The density and density of states near the Fermi level of crystals of space group P6/mmm from calculation

I ran r2SCAN calculations in VASP for 11 crystals of space group P6/mmm, and the table gives their density and density of states near the Fermi level. I did not calculate the mean atomic mass. It comes directly from the chemical formula.

```
crystal   density (g/cm³)  DOS within 0.2 eV of the Fermi level (states/eV per atom)  mean atomic mass (u)
CaLi5                0.82                                                       0.54                  12.5
LiC6                 2.23                                                       0.15                  11.3
RbIn3Se2             5.53                                                       0.30                  98.0
HfBe5                6.12                                                       0.21                  37.3
In                   7.06                                                       0.55                 114.8
TlAs2                8.49                                                       0.43                 118.1
NaAlPt3             12.33                                                       0.32                 127.0
TaC2                12.34                                                       0.43                  68.3
PtPb                14.15                                                       0.71                 201.1
Ta4Cu3              14.28                                                       0.74                 130.6
ScPt5               16.08                                                       0.73                 170.1
```

- The highest density of states near the Fermi level in the table belongs to Ta4Cu3 (0.74 states/eV per atom), the lowest to LiC6 (0.15 states/eV per atom).
- Crystals with a higher density of states near the Fermi level mostly have a higher mean atomic mass as well.
- The tendency does not hold for CaLi5 and RbIn3Se2. With 0.54 states/eV per atom against 0.30 states/eV per atom, CaLi5 has the higher density of states near the Fermi level, but its mean atomic mass, 12.5 u, is lower than that of RbIn3Se2, 98.0 u.
- In and NaAlPt3 likewise do not follow the tendency. With 0.55 states/eV per atom against 0.32 states/eV per atom, In has the higher density of states near the Fermi level, while its mean atomic mass, 114.8 u, is lower than the 127.0 u of NaAlPt3.
- Although CaLi5 and In match closely in density of states near the Fermi level (0.54 states/eV per atom against 0.55 states/eV per atom), their mean atomic mass is clearly different (12.5 u against 114.8 u).